# Computed minimum direct gaps of selected crystals that contain nitrogen

We computed the minimum direct gaps of 16 crystals that contain nitrogen with PW91 in FLEUR MaX-R8.1. The values are listed below. The geometries entering these calculations come from a prior relaxation with PBE. The column with the mean atomic mass contains no calculated values. These follow from the formula of each crystal.

```json
[
  {"crystal": "Sc7GaN8", "structure": "P2/m", "minimum direct gap (eV)": 0.3, "mean atomic mass (u)": 31},
  {"crystal": "SrLiN", "structure": "P4_2/mmc", "minimum direct gap (eV)": 0.8, "mean atomic mass (u)": 36},
  {"crystal": "ScInN2", "structure": "I-42d", "minimum direct gap (eV)": 2.3, "mean atomic mass (u)": 47},
  {"crystal": "Sc2GaN3", "structure": "P-3m1", "minimum direct gap (eV)": 2.0, "mean atomic mass (u)": 34},
  {"crystal": "InAlN2", "structure": "P3m1", "minimum direct gap (eV)": 0.9, "mean atomic mass (u)": 42},
  {"crystal": "Y3GaN4", "structure": "P-43m", "minimum direct gap (eV)": 0.4, "mean atomic mass (u)": 49},
  {"crystal": "Sc7AlN8", "structure": "P2/m", "minimum direct gap (eV)": 0.1, "mean atomic mass (u)": 28},
  {"crystal": "YBe2N2Cl", "structure": "P-6m2", "minimum direct gap (eV)": 1.7, "mean atomic mass (u)": 28},
  {"crystal": "Y2ScInN4", "structure": "C2/m", "minimum direct gap (eV)": 1.5, "mean atomic mass (u)": 49},
  {"crystal": "Sc2InN3", "structure": "P-3m1", "minimum direct gap (eV)": 2.1, "mean atomic mass (u)": 41},
  {"crystal": "Sc5Ga2N7", "structure": "R-3m", "minimum direct gap (eV)": 1.4, "mean atomic mass (u)": 33},
  {"crystal": "B2PN", "structure": "R3m", "minimum direct gap (eV)": 1.4, "mean atomic mass (u)": 17},
  {"crystal": "La3Sn2N3O4", "structure": "Immm", "minimum direct gap (eV)": 1.7, "mean atomic mass (u)": 63},
  {"crystal": "Zr2N2O", "structure": "I4/mmm", "minimum direct gap (eV)": 1.9, "mean atomic mass (u)": 45},
  {"crystal": "GaAlN2", "structure": "P3m1", "minimum direct gap (eV)": 2.7, "mean atomic mass (u)": 31},
  {"crystal": "GaN", "structure": "rock salt", "minimum direct gap (eV)": 2.4, "mean atomic mass (u)": 42}
]
```

No clear trend links the mean atomic mass to the minimum direct gap in this table. The minimum direct gap is largest for GaAlN2 (2.7 eV) and smallest for Sc7AlN8 (0.1 eV).